Calculated values of minimum direct gaps for 11 crystals that contain selenium follow. Method: RS-DDH. Program: VASP. The crystal structures were relaxed beforehand with r2SCAN. Unlike the other columns, the mean atomic mass comes from the formula alone.

| crystal | minimum direct gap (eV) | mean atomic mass (u) |
|---|---|---|
| BeCdSeS (Pmm2) | 2.61 | 58 |
| HfSe2 (Pca2_1) | 1.58 | 112 |
| CuBSe2 (I-42d) | 2.28 | 58 |
| ZnCdSeS (Pmm2) | 1.97 | 72 |
| Be2SeS (I-42d) | 3.94 | 32 |
| MgCu2SiSe2S2 (Fmm2) | 2.45 | 50 |
| Cd3HgSe4 (P3m1) | 0.91 | 107 |
| MgSe (rock salt) | 3.61 | 52 |
| ZnCdHgSe3 (Imm2) | 0.96 | 103 |
| MgZn5Se6 (Pmm2) | 2.68 | 69 |
| MgCdSeS (Pmm2) | 2.87 | 62 |

As a rule, the minimum direct gap is smaller where the mean atomic mass is higher. The tendency fails for MgCdSeS compared with MgCu2SiSe2S2: mean atomic mass 62 u against 50 u, yet minimum direct gap 2.87 eV against 2.45 eV, so its minimum direct gap is larger despite its higher mean atomic mass.

Mean minimum direct gap: 1.86 eV for the 5 crystals that contain cadmium, 2.76 eV for the rest. The minimum direct gap is largest for Be2SeS and smallest for Cd3HgSe4, at 3.94 eV and 0.91 eV.